## Calculated longitudinal speed of sound and bulk modulus for crystals that contain tin

I ran MACE-MPA-0 calculations in MACE 0.3.16 for 7 crystals that contain tin. The table gives their longitudinal speed of sound and bulk modulus.

```
crystal          longitudinal speed of sound (km/s)  bulk modulus (GPa)
HfGe2SnO8 (I-4)                                6.28                 197
Sc2SnPbO6 (R3)                                 5.79                 138
TiSn3S8 (R-3m)                                 4.58                  48
Ge5Sn4Pb (R3m)                                 3.26                  42
La8Sn5Pb (I-4)                                 3.18                  37
Si2SnS3O3 (P1)                                 4.35                  33
GeSn3Pb4 (Cm)                                  2.41                  30
```

The longitudinal speed of sound of HfGe2SnO8 is the highest here, 6.28 km/s. The longitudinal speed of sound of GeSn3Pb4 is the lowest, 2.41 km/s. Crystals with a higher longitudinal speed of sound mostly have a higher bulk modulus as well. It is a tendency, not a strict rule. Against this, Si2SnS3O3 has a higher longitudinal speed of sound than Ge5Sn4Pb (4.35 km/s against 3.26 km/s). Its bulk modulus, 33 GPa, is lower than that of Ge5Sn4Pb, 42 GPa.